We calculate the lattice parameter c and band gap of 8 crystals of space group C2 that contain oxygen with HSE06, using VASP 6.6.1, and collect the values in the table below. Whether each of these crystals can actually be made lies outside what such calculations show, and some exist only on paper.

```
crystal      c (Å)  band gap (eV)
Si2GeO6      5.530            6.8
Ta3NbGa4O16  6.742            5.0
TaNb3Ga4O16  6.727            4.8
Al2Ag2S3O    5.673            3.0
Li2Ga2TeO3   6.643            3.0
Zr2HfTiS2O6  6.287            2.4
Al2Ag2SO3    5.563            2.2
Zr2HfTiS6O2  6.962            1.6
```

Of all entries, Zr2HfTiS6O2 reaches the largest lattice parameter c (6.962 Å), while Si2GeO6 shows the smallest (5.530 Å). In this table, the lattice parameter c and the band gap show no clear relation. Si2GeO6 and Al2Ag2SO3 have nearly the same lattice parameter c (5.530 Å and 5.563 Å) but clearly different values of the band gap (6.8 eV and 2.2 eV).